The minimum optical phonon frequency and elastic constant C11 in this table came from PET-OMat-S calculations run in UPET 0.3.1, one for each of the 11 crystals that contain bismuth.

```
crystal        structure  min. optical phonon at Γ (cm⁻¹)  C11 (GPa)
VAl2BiO6              R3                           130.93        318
YPdBi       half-Heusler                           120.55        118
YPtBi       half-Heusler                           108.14        131
V6BiSb             P-6m2                            94.22        158
MgTiBi2S6             R3                            56.20         92
AlGaBiP             P3m1                            49.28         84
CaMnBiAs          I4/mmm                            39.68         84
ThBi2             P4/nmm                            38.09         97
Li6CoBi2           P-62m                            29.24         53
Ga2InBiAs2          P3m1                            28.55         59
Mg2Bi             P6/mmm                          -100.02         67
```

Of all the crystals, VAl2BiO6 had the highest minimum optical phonon frequency, 130.93 cm⁻¹, and Mg2Bi had the lowest minimum optical phonon frequency, -100.02 cm⁻¹. When we lined up elastic constant C11 against minimum optical phonon frequency, the crystals with a higher elastic constant C11 mostly had a higher minimum optical phonon frequency too, though not in every case. Take V6BiSb and YPdBi. V6BiSb had a higher elastic constant C11 (158 GPa vs. 118 GPa) but a lower minimum optical phonon frequency (94.22 cm⁻¹ vs. 120.55 cm⁻¹), which went against the trend. We saw the same thing again with ThBi2 and AlGaBiP. Of the two, ThBi2 had the higher elastic constant C11 (97 GPa versus 84 GPa), and still it had the lower minimum optical phonon frequency, 38.09 cm⁻¹ versus 49.28 cm⁻¹. A negative entry in the phonon table was our way of marking an imaginary frequency. We took any such entry to mean the structure was not stable in this form. Calculations like these did not tell us whether all of these crystals can be made, and some of them exist only on paper.